With rSCAN in VASP, the Fermi velocities were calculated for 16 crystals that contain silicon. The table collects the results. Unlike the other columns, the mean atomic mass was not calculated but taken from the formula.

| crystal | structure | mean atomic mass (u) | mean Fermi velocity (×10⁵ m/s) |
|---|---|---|---|
| NbMoSiC | P3m1 | 57.24 | 2.70 |
| HfSi | Cmmm | 103.29 | 5.47 |
| SiPb | I-4m2 | 117.64 | 12.26 |
| InSi | wurtzite | 71.45 | 7.76 |
| WMoSiC | P3m1 | 79.97 | 4.62 |
| InSi | I-4m2 | 71.45 | 10.49 |
| VPtSi | half-Heusler | 91.37 | 1.80 |
| Ti2SiGe | P-6m2 | 49.11 | 3.97 |
| TiSi | Cmmm | 37.98 | 4.87 |
| Ti2SiN | R3m | 34.46 | 5.77 |
| ZrSi | Cmmm | 59.65 | 4.83 |
| WSi | WC type | 105.96 | 5.09 |
| CoSi2 | fluorite | 38.37 | 7.97 |
| Ti2SiGe | Cmmm | 49.11 | 3.58 |
| Si3C | P3m1 | 24.07 | 4.85 |
| RuSi2 | fluorite | 52.41 | 6.09 |

In this table, Fermi velocity and mean atomic mass show no clear relation. A single element is replaced by the next heavier one from the same group in this series, but the Fermi velocity neither rises nor falls throughout: TiSi 4.87 ×10⁵ m/s, ZrSi 4.83 ×10⁵ m/s, HfSi 5.47 ×10⁵ m/s.